**The minimum direct gap and effective electron mass of crystals that contain strontium**

The table summarizes rSCAN results from Quantum ESPRESSO 7.5 for the minimum direct gap and effective electron mass of 7 crystals that contain strontium. The geometries were taken from an earlier relaxation carried out with r2SCAN. Only the mean atomic mass is not computed here. It is fixed by the formula of each crystal.

```json
[
  {"crystal": "SrAu2O4", "structure": "I4_1/a", "minimum direct gap (eV)": 1.90, "electron mass (mₑ)": 2.15, "mean atomic mass (u)": 77.9},
  {"crystal": "SrSc2TiO6", "structure": "R32", "minimum direct gap (eV)": 2.68, "electron mass (mₑ)": 1.13, "mean atomic mass (u)": 32.1},
  {"crystal": "BaSrHfTiO6", "structure": "P4/mmm", "minimum direct gap (eV)": 2.51, "electron mass (mₑ)": 0.71, "mean atomic mass (u)": 54.7},
  {"crystal": "BaSrTi2O6", "structure": "I4mm", "minimum direct gap (eV)": 2.34, "electron mass (mₑ)": 0.64, "mean atomic mass (u)": 41.7},
  {"crystal": "SrTiO3", "structure": "Imma", "minimum direct gap (eV)": 2.40, "electron mass (mₑ)": 0.62, "mean atomic mass (u)": 36.7},
  {"crystal": "SrTiO3", "structure": "cubic perovskite", "minimum direct gap (eV)": 2.76, "electron mass (mₑ)": 0.60, "mean atomic mass (u)": 36.7},
  {"crystal": "SrO2", "structure": "I4/mmm", "minimum direct gap (eV)": 3.48, "electron mass (mₑ)": 0.60, "mean atomic mass (u)": 39.9}
]
```

- The minimum direct gap spans from 1.90 eV for SrAu2O4 up to 3.48 eV for SrO2.
- Broadly, crystals with a larger effective electron mass tend to have a smaller minimum direct gap.
- Still, there are departures from the trend, such as SrSc2TiO6 and BaSrTi2O6. Here SrSc2TiO6 has the larger effective electron mass, at 1.13 mₑ against 0.64 mₑ, while its minimum direct gap is larger, at 2.68 eV against 2.34 eV.

Calculations of this kind do not tell us whether all of these crystals can actually be made, and some of them exist only on paper.